# Crystals of space group R-3 that contain oxygen, with calculated lattice parameter c, transverse speed of sound and effective hole mass

The table below lists lattice parameter c, transverse speed of sound and effective hole mass for 7 crystals of space group R-3 that contain oxygen, calculated with LDA in VASP 6.6.1.

```
crystal         c (Å)  transverse speed of sound (km/s)  hole mass (mₑ)
Ba6Na2BiSbO12  11.929                               2.6             2.2
TeSeO6         12.633                               4.4             2.1
La2YAlO6       13.401                               2.7             1.4
MgSnO3         13.935                               3.8             1.8
Li2ZrMoO6      14.175                               4.2             1.9
YAlO3          14.179                               3.8             1.6
ScInO3         14.222                               3.6             1.8
```

The values of the transverse speed of sound and of the lattice parameter c appear unrelated in this table. The highest transverse speed of sound in the table is that of TeSeO6, at 4.4 km/s, and the lowest is that of Ba6Na2BiSbO12, at 2.6 km/s.